Listed here are density of states at the Fermi level and density of states near the Fermi level for 12 crystals of two elements. They were obtained from calculations with VASP 6.6.1 at the r2SCAN+rVV10 level. The column of mean atomic mass is included for reference and is determined by composition alone.

```
crystal             DOS at the Fermi level (states/eV per atom)  DOS within 0.2 eV of the Fermi level (states/eV per atom)  mean atomic mass (u)
TaN (WC type)                                              0.03                                                       0.03                 97.48
NbN (WC type)                                              0.08                                                       0.08                 53.46
TaN (wurtzite)                                             0.19                                                       0.18                 97.48
ZrTe2 (CdI2 type)                                          0.21                                                       0.22                115.47
TaN (NiAs type)                                            0.26                                                       0.24                 97.48
HfN (rock salt)                                            0.30                                                       0.29                 96.25
ZrN (rock salt)                                            0.32                                                       0.32                 52.62
CrN (rock salt)                                            0.36                                                       0.32                 33.00
TiN (rock salt)                                            0.41                                                       0.40                 30.94
TiTe2 (CdI2 type)                                          0.42                                                       0.43                101.02
MnNi3 (Cu3Au type)                                         0.44                                                       0.48                 57.75
Ni3Pt (Cu3Au type)                                         1.32                                                       1.24                 92.79
```

Ni3Pt has the highest density of states at the Fermi level in this set (1.32 states/eV per atom). The lowest value is that of TaN (WC type) (0.03 states/eV per atom). The density of states at the Fermi level and the density of states near the Fermi level broadly rise together: a higher density of states at the Fermi level usually comes with a higher density of states near the Fermi level. Averaged over the 8 crystals that contain nitrogen, the density of states at the Fermi level is 0.24 states/eV per atom, against 0.60 states/eV per atom for the remaining crystals. Going down the group with the other elements unchanged (TiN 0.41 states/eV per atom, ZrN 0.32 states/eV per atom, HfN 0.30 states/eV per atom), the density of states at the Fermi level decreases at each step.